Table of net spin moment per atom and formation energy for crystals that contain titanium

This table gives calculated net spin moment per atom and formation energy for 17 crystals that contain titanium. The method is PBEsol, and the program is GPAW. The mean atomic mass is not a calculated result. It follows directly from the formula.

| crystal | structure | net moment per atom (μB) | mean atomic mass (u) | formation energy (eV/atom) |
|---|---|---|---|---|
| Ti3InO6 | R3 | 0.27 | 35.44 | -2.544 |
| TiCo4W | F-43m | 0.23 | 77.91 | -0.151 |
| La2TiCoS6 | Fm-3m | 0.08 | 57.70 | -1.432 |
| Ca3TiCoO6 | R-3c | 0.27 | 29.37 | -2.641 |
| Ti2CdNiO6 | R3 | 0.20 | 36.28 | -2.200 |
| TiFeO3 | Cmcm | 0.80 | 30.34 | -2.124 |
| LaTi2RuO6 | Cm | 0.30 | 43.17 | -2.461 |
| ZrHfTiMoO8 | P2 | 0.16 | 45.13 | -2.906 |
| TiFePd6 | P4/mmm | 0.56 | 92.78 | -0.388 |
| CaTi2S4 | Imma | 0.27 | 37.72 | -1.446 |
| TiNb2VO8 | Pmmm | 0.16 | 34.38 | -2.670 |
| Ti2ZnAg | P4/mmm | 0.19 | 67.25 | -0.080 |
| Ti2NbVO8 | Cmm2 | 0.16 | 30.63 | -2.814 |
| YTiAl2O6 | P4/mmm | 0.10 | 28.67 | -2.771 |
| TiTaNbVSe8 | P-1 | 0.18 | 83.70 | -0.749 |
| TiV3Mo8 | P-4m2 | 0.09 | 80.69 | 0.270 |
| TiRuO4 | P2_1/c | 0.08 | 35.49 | -1.888 |

In this table, the formation energy and the net spin moment per atom show no clear relation.